**Calculated degree of spin polarisation near the Fermi level and net spin moment per atom of crystals of four elements**

Set: 7 crystals of four elements. Quantities: degree of spin polarisation near the Fermi level and net spin moment per atom. Source: r2SCAN+rVV10 calculations in VASP. Relaxation of the structures preceded these runs and used rev-vdW-DF2.

\begin{tabular}{lrrr}
\hline
crystal & structure & degree of spin polarisation (\%) & net moment per atom (μB) \\
\hline
VPtTe2Se2 & P2/m & 29.97 & 0.280 \\
TiMoTe2S2 & P-6m2 & 33.00 & 0.028 \\
MnFeP2S6 & C2 & 71.39 & 0.901 \\
Cr2TeI2O & Pmm2 & 85.24 & 1.026 \\
Cr2TeBr2O & Pmm2 & 90.37 & 1.091 \\
Cr2TeCl2O & Pmm2 & 91.31 & 1.091 \\
Cr2AsIBr2 & Pmm2 & 94.20 & 1.000 \\
\hline
\end{tabular}

A higher degree of spin polarisation near the Fermi level usually goes with a larger net spin moment per atom in this table. The trend fails for Cr2AsIBr2 against Cr2TeBr2O. Degree of spin polarisation near the Fermi level: 94.20 % and 90.37 %. Net spin moment per atom: 1.000 μB and 1.091 μB. The net spin moment per atom of Cr2AsIBr2 is smaller despite the higher degree of spin polarisation near the Fermi level. The degree of spin polarisation near the Fermi level spans from 29.97 % for VPtTe2Se2 to 94.20 % for Cr2AsIBr2. Only one element is swapped, moving down its group. The degree of spin polarisation near the Fermi level goes down step by step: Cr2TeCl2O 91.31 %, Cr2TeBr2O 90.37 %, Cr2TeI2O 85.24 %.